**Density and volume per atom of elemental crystals**

Calculated values, LDA in the unnamed code: density and volume per atom for 10 elemental crystals, one row per crystal.

| crystal | structure | density (g/cm³) | volume per atom (Å³) |
|---|---|---|---|
| C | Cm | 3.62 | 5.51 |
| Cu | P6/mmm | 9.53 | 11.08 |
| Os | P6/mmm | 22.45 | 14.07 |
| S | fcc | 3.61 | 14.73 |
| Mo | Fddd | 10.41 | 15.31 |
| W | I4/mmm | 19.47 | 15.68 |
| Ti | P6/mmm | 5.01 | 15.85 |
| As | P6_3/mmc | 6.87 | 18.12 |
| Zr | bcc | 7.12 | 21.28 |
| Sn | fcc | 7.62 | 25.87 |

Of all rows, Sn shows the largest volume per atom, at 25.87 Å³. The smallest volume per atom belongs to C, at 5.51 Å³. I checked whether the volume per atom tracks the density, and in this set it does not in any clear way. The density follows from two numbers, the mean atomic mass in u and the volume per atom in Å³. Dividing the first by the second and multiplying by 1.6605 gives g/cm³. For C and S the density is almost the same (3.62 g/cm³, 3.61 g/cm³). The volume per atom is not: 5.51 Å³ for C, 14.73 Å³ for S.

LDA tends to underestimate volumes a little, and the densities come out a little high as a result.